Table of maximum shift of a host atom, outward shift of the neighbours and defect formation energy for tellurium vacancies

Listed below are the maximum shift of a host atom, outward shift of the neighbours and defect formation energy of 8 tellurium vacancies. All values were calculated with PET-OMat-S+D3(BJ) using UPET.

| crystal | crystal structure | defect | max. shift of a host atom (Å) | mean outward shift of neighbours (Å) | defect formation energy (eV) |
|---|---|---|---|---|---|
| Zn3Cd3Te5Se | P3m1 | Te vacancy (site 4 of 5), cell of 35 atoms | 1.0 | −0.7 | 2.01 |
| Ga2TeSe | P-6m2 | Te vacancy, cell of 31 atoms | 0.4 | −0.4 | 2.12 |
| InTe | P6_3/mmc | Te vacancy, cell of 31 atoms | 0.4 | −0.4 | 2.19 |
| CdTe | wurtzite | Te vacancy, cell of 35 atoms | 1.0 | −0.2 | 2.45 |
| Sb2Te3 | – | Te vacancy (6-fold site), sheet, cell of 44 atoms | 0.2 | −0.2 | 1.77 |
| Bi3Te2Se | P3m1 | Te vacancy (site 4 of 4), cell of 35 atoms | 0.3 | −0.2 | 1.88 |
| Bi3SbTe6 | R3m | Te vacancy (site 5 of 6), cell of 29 atoms | 0.1 | −0.1 | 1.97 |
| ReTeS | F-43m | Te vacancy, cell of 23 atoms | 0.1 | 0.0 | 3.31 |

No clear relation between the maximum shift of a host atom and the defect formation energy is seen in this table. The highest defect formation energy in the table is found for the Te vacancy in ReTeS (3.31 eV), the lowest for the Te vacancy in Sb2Te3 (1.77 eV).